### On the densities of crystals of two elements

We calculated the densities of 9 crystals of two elements with PBE in GPAW. The table reports the results. Unlike the other columns, the mean atomic mass requires no calculation beyond the formula.

```
crystal	structure	density (g/cm³)	mean atomic mass (u)
TiAl3	Cu3Au type	3.4	32.20
ZrV	CsCl type	6.3	71.08
TiPd	CsCl type	8.0	77.14
SrTe2	Pa-3	4.6	114.27
TaAg3	Fm-3m	12.0	126.14
BaSb2	C2/m	5.7	126.95
Cd2Au	antifluorite	9.8	140.60
Ta5Nb	Pmmm	14.9	166.28
BaPb3	Cu3Au type	9.3	189.73
```

Of all crystals in the table, Ta5Nb has the highest density, at 14.9 g/cm³. The lowest density belongs to TiAl3, at 3.4 g/cm³. The density broadly follows the mean atomic mass. SrTe2 and ZrV form an exception. The mean atomic mass of SrTe2 (114.27 u) is higher than that of ZrV (71.08 u). Even so, the density of SrTe2 (4.6 g/cm³) is lower than that of ZrV (6.3 g/cm³). Heavier atoms would by themselves make SrTe2 denser than ZrV. The atoms of SrTe2, however, take up more space. The volume per atom is 41.60 Å³ for SrTe2 and 18.68 Å³ for ZrV. This is why SrTe2 is the less dense crystal. With a mean atomic mass of 126.14 u, TaAg3 is close to BaSb2 at 126.95 u. Its density of 12.0 g/cm³, however, lies well apart from the 5.7 g/cm³ of BaSb2.